Values of density of states near the Fermi level, distance to the site's neighbours and change in volume per atom in point defects in crystals that contain carbon

The table lists the density of states near the Fermi level, distance to the site's neighbours and change in volume per atom of 12 point defects in crystals that contain carbon. All values come from calculations with optB88-vdW in CP2K.

| crystal | crystal structure | defect | DOS within 0.4 eV of the Fermi level (states/eV per atom) | mean distance to neighbours (Å) | change in volume (%) |
|---|---|---|---|---|---|
| HfTaC2 | R-3m | 14.3% Sc | 0.23 | 2.29 | 0.641 |
| Hf3TiC4 | Cmmm | 16.7% Nb | 0.18 | 2.29 | −1.238 |
| TaMo2C3 | P-6m2 | 16.7% S | 0.21 | 2.50 | 5.729 |
| TaNbC2 | R-3m | Zr-doped, cell of 28 atoms | 0.33 | 2.30 | 0.948 |
| Si9GeC2 | Cm | In-doped, cell of 24 atoms | 0.18 | 2.20 | 2.398 |
| HfTiCN | P4mm | 12.5% Zr | 0.26 | 2.26 | 0.369 |
| Zr2CN | R-3m | 25% B | 0.26 | 2.35 | 1.471 |
| Ti2NbCN2 | Imm2 | 10% P | 0.42 | 2.37 | 3.908 |
| Sn5C3 | P-43m | Bi-doped, cell of 32 atoms | 0.17 | 2.74 | 0.680 |
| NbSiC2 | P3m1 | 25% N | 0.41 | 2.05 | −2.478 |
| ZrHf2CN2 | I4mm | 25% Ti | 0.30 | 2.26 | −2.222 |
| Nb2AlMo2C3 | P6_3/mmc | 25% W | 0.49 | 2.10 | −0.117 |

The distance to the site's neighbours ranges from 2.05 Å for NbSiC2 with 25% N to 2.74 Å for Bi-doped Sn5C3. The change in volume per atom and the distance to the site's neighbours mostly rise together: a larger change in volume per atom usually comes with a larger distance to the site's neighbours. Against the trend, the distance to the site's neighbours of In-doped Si9GeC2 is smaller than that of HfTaC2 with 14.3% Sc, 2.20 Å against 2.29 Å, although its change in volume per atom is larger, 2.398 % against 0.641 %. Another exception appears with Hf3TiC4 with 16.7% Nb and HfTiCN with 12.5% Zr. Although HfTiCN with 12.5% Zr has the larger change in volume per atom, 0.369 % compared with −1.238 % for Hf3TiC4 with 16.7% Nb, its distance to the site's neighbours of 2.26 Å is smaller than that of Hf3TiC4 with 16.7% Nb, which is 2.29 Å. Among the crystals that contain niobium, 4 in number, the distance to the site's neighbours averages 2.21 Å. Among the rest it averages 2.36 Å.